Point defects in crystals that contain cobalt: density of states near the Fermi level and maximum atomic spin moment

For 11 point defects in crystals that contain cobalt, the following table gives the density of states near the Fermi level and maximum atomic spin moment as calculated with PBE in Quantum ESPRESSO.

\begin{tabular}{lrrrr}
\hline
crystal & crystal structure & defect & DOS within 0.4 eV of the Fermi level (states/eV per atom) & max. spin moment of an atom (μB) \\
\hline
Al2CoRu & Heusler & Mn-doped, cell of 32 atoms & 0.4 & 2.74 \\
Al4CoRhRu2 & P4/mmm & 12.5\% Mo & 0.5 & 1.07 \\
CoPdO2 & R-3m & Co vacancy, cell of 27 atoms & 0.5 & 0.19 \\
InCoO3 & P6\_3/mmc & Zn-doped, cell of 30 atoms & 0.5 & 1.38 \\
CoSi & CsCl type & Ru-doped, cell of 32 atoms & 0.7 & 0.75 \\
CoO & R-3m & Co vacancy, cell of 27 atoms & 0.9 & 2.37 \\
Co & hcp & 4.17\% Fe, −3\% biaxial strain in the (0001) plane & 1.0 & 2.52 \\
Co5Pd & P-6m2 & 20\% Fe & 1.0 & 2.78 \\
CoMoGe & P-62m & As-doped, cell of 27 atoms & 1.0 & 0.90 \\
AlCo2Ni & I4/mmm & 20\% Cd & 1.1 & 1.51 \\
CoPd & R-3m & Pd vacancy, cell of 31 atoms & 1.3 & 2.03 \\
\hline
\end{tabular}

For these crystals, the density of states near the Fermi level and the maximum atomic spin moment appear to vary independently of each other. The maximum atomic spin moment ranges from 0.19 μB for the Co vacancy in CoPdO2 up to 2.78 μB for Co5Pd with 20% Fe.